Calculated change in volume per atom, maximum gap near the Fermi level and distance to the site's neighbours of point defects in crystals that contain titanium

This table shows the change in volume per atom, maximum gap near the Fermi level and distance to the site's neighbours of 14 point defects in crystals that contain titanium. None of the values is measured: all were calculated in the unnamed plane-wave code with r2SCAN.

```
crystal    crystal structure                      defect  change in volume (%)  max. gap near the Fermi level (eV)  mean distance to neighbours (Å)
BaSrTi2O6                R3m  Ni-doped, cell of 40 atoms                −1.625                                0.85                            1.926
Li2TiF6             P4_2/mnm  Fe-doped, cell of 36 atoms                −0.338                                1.14                            1.837
SrTiO3                I4/mcm   V-doped, cell of 40 atoms                −1.703                                1.42                            2.706
TiO2                I4_1/amd                      25% Pd                 1.129                                1.45                            1.985
ZrHfTi2O8                 Cm   V-doped, cell of 36 atoms                −0.302                                1.69                            1.947
HfTi3O8                 Immm  Sn-doped, cell of 36 atoms                 1.325                                2.44                            2.054
Ti3PbO7               P2_1/m  Sb-doped, cell of 44 atoms                −0.813                                2.46                            2.276
Ti4Bi2O11               C2/m  As-doped, cell of 51 atoms                 0.241                                2.64                            2.256
ThTi2O6                 C2/c                      25% In                 3.587                                2.78                            2.147
BaTiO3                  Amm2  Cs-doped, cell of 40 atoms                 1.747                                2.81                            2.942
TiAl2O5                 Cmcm  Cd-doped, cell of 48 atoms                 3.468                                2.87                            2.177
CaTiGeO5                C2/c  Ga-doped, cell of 32 atoms                 1.192                                2.95                            1.832
CaTiO3                  Pnma  Ta-doped, cell of 40 atoms                 1.339                                2.96                            1.975
La2Ti2O7               Fd-3m  Nb-doped, cell of 44 atoms                 1.206                                3.24                            2.001
```

Of all the crystals listed, Nb-doped La2Ti2O7 has the largest maximum gap near the Fermi level, at 3.24 eV. The smallest maximum gap near the Fermi level belongs to Ni-doped BaSrTi2O6, at 0.85 eV. If we compare the maximum gap near the Fermi level with the change in volume per atom, we see a general tendency for a larger maximum gap near the Fermi level to come with a larger change in volume per atom. We should not read too much into this tendency. For Nb-doped La2Ti2O7 the maximum gap near the Fermi level is 3.24 eV and for ThTi2O6 with 25% In it is 2.78 eV, so Nb-doped La2Ti2O7 has the larger maximum gap near the Fermi level. Its change in volume per atom, however, is smaller, at 1.206 % against 3.587 %. The tendency does not hold for Sb-doped Ti3PbO7 and TiO2 with 25% Pd either. Of the two, Sb-doped Ti3PbO7 has the larger maximum gap near the Fermi level, 2.46 eV against 1.45 eV for TiO2 with 25% Pd, while its change in volume per atom, −0.813 %, is smaller than the 1.129 % found for TiO2 with 25% Pd. The maximum gap near the Fermi level is almost the same for Sn-doped HfTi3O8 and Sb-doped Ti3PbO7, at 2.44 eV and 2.46 eV. Their changes in volume per atom, 1.325 % and −0.813 %, differ clearly.